# Calculated elastic constant C11 and elastic constant C33 for crystals of four elements

Each row is one of 16 crystals of four elements. The columns hold the elastic constant C11 and elastic constant C33. We calculated them in MACE 0.3.16 with MACE-MPA-0.

| crystal | structure | C11 (GPa) | C33 (GPa) |
|---|---|---|---|
| Al2GaInO6 | P-3m1 | 289 | 318.4 |
| LaNbSi2O8 | I-4m2 | 268 | 417.4 |
| Li2TaAsO6 | P4/m | 267 | 381.3 |
| SmYCuO4 | I4mm | 265 | 236.7 |
| Hf2FeCuO6 | R3 | 258 | 195.8 |
| ScFe2BiO6 | R3 | 238 | 171.0 |
| HfAlCoRh | P4mm | 233 | 213.9 |
| Li2NbOsO6 | R-3 | 217 | 205.9 |
| ScAlSb2O6 | R3m | 198 | 152.1 |
| CoNiWSi6 | P3m1 | 188 | 252.0 |
| HfSi4Ge2C3 | I-4m2 | 162 | 177.2 |
| RbLiBi2O6 | R3 | 113 | 110.9 |
| ZnGeAsP | P3m1 | 107 | 137.7 |
| NbGaGeC | P3m1 | 93 | 113.2 |
| ZnBeSn2As4 | I-42m | 90 | 88.5 |
| Li2TlCuO2 | I4mm | 86 | 70.4 |

Compare the elastic constant C33 with the elastic constant C11. On the whole, a higher elastic constant C33 comes with a higher elastic constant C11. Compare CoNiWSi6 with Hf2FeCuO6. The elastic constant C33 is 252.0 GPa for CoNiWSi6 and 195.8 GPa for Hf2FeCuO6. By the tendency, you would expect the opposite of what we find: the elastic constant C11 of CoNiWSi6 is lower, 188 GPa against 258 GPa.

Li2NbOsO6 against ScFe2BiO6 breaks the tendency too. The elastic constant C33 is 205.9 GPa for Li2NbOsO6 and 171.0 GPa for ScFe2BiO6, so Li2NbOsO6 has the higher elastic constant C33. Even so, Li2NbOsO6 has the lower elastic constant C11, with 217 GPa against 238 GPa. The highest elastic constant C11 belongs to Al2GaInO6 (289 GPa). The lowest elastic constant C11 belongs to Li2TlCuO2 (86 GPa).

A calculated crystal is not always a real one. Calculations of this kind do not show whether all of these can be made, and some exist only on paper.